For 7 crystals of space group Cmmm we compute the shear modulus, density and volume per atom with SevenNet-l3i5, using SevenNet, and collect the results in the table below.

```
crystal    shear modulus (GPa)  density (g/cm³)  volume per atom (Å³)
Pb4TeSe3                 20.79             7.89                31.383
Sn4TeSe3                 21.89             6.02                28.927
Ge4TeSe3                 33.25             5.68                23.926
Al2CuIr                  53.19             7.86                16.351
HfTi2NbO8                85.75             5.89                11.639
BaSrHf2O6                93.42             7.77                14.488
MnGeO4                  101.66             5.38                 9.853
```

The volume per atom and the shear modulus largely run against each other: where the volume per atom is larger, the shear modulus is usually lower. One exception concerns BaSrHf2O6 and HfTi2NbO8: BaSrHf2O6 has the larger volume per atom, 14.488 Å³ compared with 11.639 Å³, but its shear modulus, 93.42 GPa, is higher than the 85.75 GPa of HfTi2NbO8. The 3 crystals that contain oxygen have a mean shear modulus of 93.61 GPa, the others one of 32.28 GPa. The shear modulus spans a range from 20.79 GPa for Pb4TeSe3 to 101.66 GPa for MnGeO4. The series Ge4TeSe3 33.25 GPa, Sn4TeSe3 21.89 GPa, Pb4TeSe3 20.79 GPa changes only one element, moving down its group, and the shear modulus drops at each step.